Calculated band gaps of crystals that contain calcium

For 9 crystals that contain calcium we calculated the band gaps with LDA in GPAW 26.7.0. The values are set out in the following table. All structures were first relaxed at the r2SCAN level. Unlike the other columns, the mean atomic mass is fixed by the formula and not calculated.

| crystal | structure | band gap (eV) | mean atomic mass (u) |
|---|---|---|---|
| BaCaPd4Sb4 | I4/mmm | 0.000 | 109.01 |
| Ca2Ge | Pnma | 0.279 | 50.93 |
| CaCo2O4 | Pnma | 0.307 | 31.71 |
| CaCu2GeSe4 | I-42m | 0.493 | 69.46 |
| CaSn2PbO6 | I-42m | 1.562 | 58.07 |
| Ca2TiSiO6 | Fm-3m | 2.430 | 25.21 |
| BaCaZr2O6 | Fm-3m | 3.144 | 45.59 |
| Sr2CaO3 | P-3m1 | 3.243 | 43.89 |
| CaSO4 | Cmcm | 5.979 | 22.69 |

The band gap ranges from 0.000 eV for BaCaPd4Sb4 to 5.979 eV for CaSO4. The data suggest that the band gap is generally smaller for crystals with a higher mean atomic mass. Compare CaCu2GeSe4 with Ca2Ge: mean atomic mass 69.46 u against 50.93 u, band gap 0.493 eV against 0.279 eV. Here the higher mean atomic mass comes with a larger band gap, contrary to the tendency. CaSn2PbO6 and CaCo2O4 should be flagged as well. In spite of the higher mean atomic mass of CaSn2PbO6 (58.07 u, compared with 31.71 u for CaCo2O4), the band gap of CaSn2PbO6 is larger, at 1.562 eV against 0.307 eV. For the 6 entries that contain oxygen, the mean band gap is 2.777 eV. The remaining entries have a mean of 0.257 eV. These results say nothing about whether every crystal listed can be synthesised. Some are known only from calculation.